The density of states near the Fermi level and maximum atomic spin moment reported here for 9 point defects in crystals that contain cobalt are calculated values. I obtained them with PBE, as implemented in GPAW, and list them in the table.

```
crystal   crystal structure                               defect  DOS within 0.4 eV of the Fermi level (states/eV per atom)  max. spin moment of an atom (μB)
TiCrCo4               F-43m  Ti-on-Co antisite, cell of 24 atoms                                                      1.411                             2.396
Co3Rh2Ru               P3m1                             8.33% Ni                                                      1.195                             1.820
Co                      fcc                              3.7% Ni                                                      1.123                             1.731
YCo4Si                P-6m2                               25% Bi                                                      1.172                             1.538
Co2B                 I4/mcm                              12.5% C                                                      1.020                             1.116
ScTiCo4               F-43m         Co vacancy, cell of 23 atoms                                                      1.273                             1.042
CoPtO2                 R-3m                               25% Cu                                                      0.441                             0.664
Al2CoNi              P4/mmm                               25% Au                                                      0.456                             0.661
Al3CoNi2               Cmmm         Ni vacancy, cell of 23 atoms                                                      0.514                             0.297
```

I find the largest maximum atomic spin moment for the Ti-on-Co antisite in TiCrCo4 (2.396 μB) and the smallest maximum atomic spin moment for the Ni vacancy in Al3CoNi2 (0.297 μB). As a rule, though not without exception, a crystal with a larger maximum atomic spin moment also has a higher density of states near the Fermi level here. I find a departure from this tendency in Co with 3.7% Ni and the Co vacancy in ScTiCo4. The maximum atomic spin moment is 1.731 μB for Co with 3.7% Ni and 1.042 μB for the Co vacancy in ScTiCo4, so it is larger for Co with 3.7% Ni, yet the density of states near the Fermi level of Co with 3.7% Ni, 1.123 states/eV per atom, is lower than the 1.273 states/eV per atom of the Co vacancy in ScTiCo4.